All of the numbers in the following table come from calculations with PBEsol, run in SIESTA. They give the elastic constant C44 and band gap of 8 crystals with the zinc-blende structure.

| crystal | C44 (GPa) | band gap (eV) |
|---|---|---|
| InAs | 35.0 | 0.0 |
| InSb | 26.7 | 0.0 |
| CuS | 18.1 | 0.0 |
| MgSe | 22.7 | 2.6 |
| AlSb | 37.8 | 1.2 |
| GeSn | 38.0 | 0.0 |
| GaSb | 37.8 | 0.0 |
| NbC | 69.2 | 0.0 |

The elastic constant C44 and the band gap do not seem to follow each other in any clear way for the crystals listed.